# On the mean nearest-neighbour distance and minimum optical phonon frequency of crystals of two elements

Calculations with PET-OMAD-S in UPET 0.3.1 yield the mean nearest-neighbour distance and minimum optical phonon frequency of 15 crystals of two elements, which the table collects. The column of mean atomic mass follows from the chemical formula and was not calculated.

```
crystal               mean nearest-neighbour distance (Å)  min. optical phonon at Γ (cm⁻¹)  mean atomic mass (u)
Ag5Sn (R32)                                         2.900                            61.52                   110
Sc2Al (P6_3/mmc)                                    2.880                            82.02                    39
TaGe2 (I4/mmm)                                      2.750                           152.58                   109
VPt (Pmma)                                          2.650                            96.32                   123
VMo3 (Cmmm)                                         2.624                           115.11                    85
Cu4Au3 (Imm2)                                       2.583                            49.75                   121
TiAs (NiAs type)                                    2.577                           180.65                    61
Al3Pt (Pm-3n)                                       2.543                            96.10                    69
NiCu3 (Cu3Au type)                                  2.498                           177.45                    62
Al2Cu (antifluorite)                                2.480                           260.05                    39
Ni3Si (Cu3Au type)                                  2.448                           205.34                    51
Si5Sn (I-4m2)                                       2.403                            75.59                    43
SiGe2 (P-3m1)                                       2.395                            59.25                    58
GeC (P6_3mc)                                        1.975                           115.02                    42
GeO2 (C222_1)                                       1.740                           -62.13                    35
```

- The minimum optical phonon frequency ranges from -62.13 cm⁻¹ for GeO2 to 260.05 cm⁻¹ for Al2Cu.
- In this table, the minimum optical phonon frequency and the mean nearest-neighbour distance are not related in any clear way.
- VMo3 and GeC have nearly the same minimum optical phonon frequency, 115.11 cm⁻¹ and 115.02 cm⁻¹, but clearly different mean nearest-neighbour distance: 2.624 Å against 1.975 Å.

Negative entries in the table denote imaginary frequencies. Their presence shows that the structure is not stable in this form.